# Table of effective electron mass, minimum direct gap and effective hole mass for crystals of four elements

VASP 6.6.1 was used with mBJ to calculate the effective electron mass, minimum direct gap and effective hole mass of 13 crystals of four elements. The table gives the results. Before these calculations, the structures had been relaxed with PBEsol. Mean atomic mass depends only on the formula. It is not a result of the calculations.

```
crystal      structure  mean atomic mass (u)  electron mass (mₑ)  minimum direct gap (eV)  hole mass (mₑ)
AlGa3In2Sb6         Cm                 99.70                0.06                    0.626            0.14
CdPb3Se3S          R3m                125.37                0.20                    1.107            0.29
Mg2CdSnO4         Imm2                 42.97                0.75                    2.809            0.53
HfTiPb2O6         Imm2                 73.68                1.21                    3.448            0.60
Mg4Zn4Se3S5        R3m                 47.25                0.30                    3.347            0.61
Zn3HgSeS3         P3m1                 71.49                0.25                    2.116            0.64
Ag2TeH2O            Pm                 60.23                0.28                    0.911            0.67
MgZnCd2S4         P3m1                 55.34                0.33                    2.903            0.80
ScAl2InO6        I-42m                 30.97                0.78                    3.493            1.32
CdSiH2O4            Pm                 25.81                0.41                    4.540            1.55
Cd4SiGeO8         P3m1                 48.45                0.39                    3.361            1.77
HfZnSi2O7           C2                 37.46                0.68                    6.507            2.16
Na2NbBiO6          R-3                 44.39                0.42                    2.140            4.28
```

Crystals with a higher mean atomic mass mostly have a smaller effective hole mass. Check Ag2TeH2O and Mg2CdSnO4 for yourself. Ag2TeH2O has the higher mean atomic mass (60.23 u, against 42.97 u for Mg2CdSnO4), yet its effective hole mass (0.67 mₑ) is larger than that of Mg2CdSnO4 (0.53 mₑ). Na2NbBiO6 and ScAl2InO6 form another exception. Na2NbBiO6 has the higher mean atomic mass, 44.39 u against 30.97 u. Its effective hole mass is nonetheless larger, 4.28 mₑ against 1.32 mₑ. 8 crystals in the table contain oxygen. Their mean effective hole mass is 1.61 mₑ. The others average 0.50 mₑ. The calculations cover crystals that may not all be makeable. Some exist only on paper.